Maximum shift of a host atom, defect formation energy and outward shift of the neighbours across point defects in crystals that contain selenium

Here are maximum shift of a host atom, defect formation energy and outward shift of the neighbours for 8 point defects in crystals that contain selenium. All values come from LDA calculations run in Quantum ESPRESSO.

```
crystal      crystal structure                                                                         defect  max. shift of a host atom (Å)  defect formation energy (eV)  mean outward shift of neighbours (Å)
Zn4SeS3                   P3m1                                     Zn vacancy (site 1 of 4), cell of 31 atoms                           0.12                           3.8                                 -0.07
MoSeS                   P6_3mc                                                   Se vacancy, cell of 23 atoms                           0.05                           2.9                                 -0.04
CdHgSeS                   P3m1                                                   Hg vacancy, cell of 35 atoms                           0.36                           2.0                                 -0.30
NbSe2                        –                                            Se vacancy, sheet, cell of 35 atoms                           0.57                           2.0                                  0.26
Sn2Pb3TeSe4               I4mm                    Te-on-Pb antisite (next to 2 Se and 4 Te), cell of 30 atoms                           0.13                           1.5                                  0.01
MoTeSe                   P-3m1  Te-on-Se antisite, +1.2% biaxial strain in the (0001) plane, cell of 24 atoms                           0.06                           0.5                                  0.06
Cd2SeS                  Pmn2_1                                             Se-on-S antisite, cell of 32 atoms                           0.09                           0.3                                  0.09
Sn6Te2SeS3                C2/m                               Se-on-S antisite (site 2 of 2), cell of 24 atoms                           0.06                           0.2                                  0.06
```

In this table, defect formation energy and maximum shift of a host atom don't show any clear relation. The maximum shift of a host atom of the Se vacancy in NbSe2 is largest in the table at 0.57 Å, while that of the Se vacancy in MoSeS is smallest at 0.05 Å. The defect energies listed are for neutral defects, with the pure elements as the source and sink of atoms.